The table summarizes PBE results from VASP 6.6.1 for the work function and density of states near the Fermi level of 8 films with (0001) faces.

| crystal | crystal structure | film | work function (eV) | DOS within 0.2 eV of the Fermi level (states/eV per atom) |
|---|---|---|---|---|
| Os(0001) | hcp | 13.0 Å | 5.33 | 0.71 |
| Au(0001) | hcp | 12.2 Å | 5.29 | 0.32 |
| Ru(0001) | hcp | 12.9 Å | 5.02 | 1.04 |
| In3Pd2(0001) | P-3m1 | 5.6 Å | 4.25 | 0.51 |
| Ti3Sn(0001) | – | 7 Å, Sn at the surface | 4.20 | 2.03 |
| Hf5Si4Sn6(0001) | – | 13 Å, Si at the surface | 3.77 | 0.64 |
| Ti(0001) | P6/mmm | 10.4 Å | 3.59 | 1.40 |
| HfNb2Si6(0001) | – | 13 Å, Hf at the surface | 3.55 | 0.57 |

At one end of the range sits Os(0001), with a work function of 5.33 eV. At the other end is HfNb2Si6(0001), with 3.55 eV. The density of states near the Fermi level does not follow the work function in any clear way across this set. Compare In3Pd2(0001) (work function 4.25 eV, density of states near the Fermi level 0.51 states/eV per atom) with Ti3Sn(0001) (work function 4.20 eV, density of states near the Fermi level 2.03 states/eV per atom): nearly equal in work function, yet clearly apart in density of states near the Fermi level.